# Crystals that contain iron: net spin moment per atom and density

Calculations with LDA in Quantum ESPRESSO 7.5 gave net spin moment per atom and density for 9 crystals that contain iron, as tabulated below.

| crystal | net moment per atom (μB) | density (g/cm³) |
|---|---|---|
| Mn2FeAuO4 (Pmmm) | 1.32 | 8.55 |
| LaFeO3 (cubic perovskite) | 0.51 | 7.54 |
| BaFeO3 (cubic perovskite) | 0.69 | 6.98 |
| FeO (rock salt) | 1.98 | 6.48 |
| MnFeGe2 (P6/mmm) | 0.65 | 7.80 |
| SrFeO3 (cubic perovskite) | 0.68 | 6.05 |
| Fe2Co2NiPd (Cm) | 1.56 | 9.84 |
| Sr2HfFeO6 (Fm-3m) | 0.20 | 7.26 |
| FeB (Pnma) | 0.53 | 7.36 |

The highest density in the table belongs to Fe2Co2NiPd at 9.84 g/cm³, the lowest to SrFeO3 at 6.05 g/cm³. Across these crystals, net spin moment per atom and density vary without a clear connection. With LDA, calculated volumes are usually a little too small, which makes the densities slightly too high.